## Computed transverse speed of sound, longitudinal speed of sound and minimum optical phonon frequency for crystals of space group C2/m that contain copper

For this sheet I ran EAM calculations in LAMMPS on 15 crystals of space group C2/m that contain copper. The table gives the resulting transverse speed of sound, longitudinal speed of sound and minimum optical phonon frequency.

| crystal | transverse speed of sound (km/s) | longitudinal speed of sound (km/s) | min. optical phonon at Γ (cm⁻¹) |
|---|---|---|---|
| CoNi2Cu | 2.9 | 5.5 | 134.4 |
| Co3NiCu2 | 2.7 | 5.3 | 127.9 |
| Co3Cu | 2.7 | 5.3 | 126.1 |
| NiCu4 | 2.5 | 5.0 | 125.8 |
| Al5Cu | 3.2 | 6.4 | 119.5 |
| CoCu3 | 2.5 | 4.8 | 112.7 |
| CoCu5 | 2.4 | 4.8 | 110.0 |
| Al2Cu2Pt | 2.1 | 4.4 | 109.7 |
| Al3Cu4 | 3.0 | 6.0 | 108.8 |
| NiCu6 | 2.5 | 4.9 | 104.1 |
| Cu6Ag | 2.1 | 4.6 | 101.4 |
| Cu2AgPt | 1.8 | 3.7 | 84.2 |
| CuAgPd2 | 1.9 | 4.4 | 82.5 |
| Co2Cu4Ag | 1.9 | 4.2 | 80.0 |
| Ta4Co7Cu | 2.3 | 4.7 | 60.7 |

In most cases, the crystal with the higher transverse speed of sound also has the higher longitudinal speed of sound. The 4 crystals that contain silver have a mean transverse speed of sound of 1.9 km/s. For the others the mean is 2.6 km/s. Among these crystals, the transverse speed of sound of Al5Cu is highest, at 3.2 km/s, while that of Cu2AgPt is lowest, at 1.8 km/s.